# Computed maximum atomic spin moment and maximum gap near the Fermi level for a set of point defects in crystals that contain zinc

Using SIESTA 5.4.2, we computed the maximum atomic spin moment and maximum gap near the Fermi level of 10 point defects in crystals that contain zinc at the PBE+D3(BJ) level. The results are listed in the table. All calculations were performed on structures that had previously been relaxed with PBEsol.

| crystal | crystal structure | defect | max. spin moment of an atom (μB) | max. gap near the Fermi level (eV) |
|---|---|---|---|---|
| Mg3ZnO4 | Cmmm | Au-doped, cell of 32 atoms | 0.481 | 0.78 |
| Mg4ZnO5 | C2/m | 25% Li | 0.325 | 4.03 |
| Mg6ZnCdO8 | P4/mmm | As-doped, cell of 32 atoms | 0.457 | 1.02 |
| Zn2Al3InO8 | Cm | Al vacancy (site 3 of 3), cell of 27 atoms | 0.530 | 2.09 |
| MgZnO2 | R-3m | F interstitial, cell of 29 atoms | 0.666 | 1.46 |
| Mg2ZnO3 | Immm | Zn vacancy, +1.5% biaxial strain in the (001) plane, cell of 29 atoms | 0.183 | 3.29 |
| MgZnCd2O4 | Pm | Mg vacancy, cell of 31 atoms | 0.313 | 0.79 |
| MgZnGe2O6 | R3 | Au-doped, cell of 40 atoms | 0.488 | 1.13 |
| Mg3Zn5O8 | Pm | N-doped, cell of 32 atoms | 0.465 | 1.35 |
| ZnO | P4_2/mnm | P-doped, +3% biaxial strain in the (001) plane, cell of 32 atoms | 0.432 | 0.49 |

The largest maximum atomic spin moment in the table belongs to the F interstitial in MgZnO2 (0.666 μB) and the smallest maximum atomic spin moment to the Zn vacancy in Mg2ZnO3 (0.183 μB). No systematic correlation between the maximum gap near the Fermi level and the maximum atomic spin moment is apparent in these data.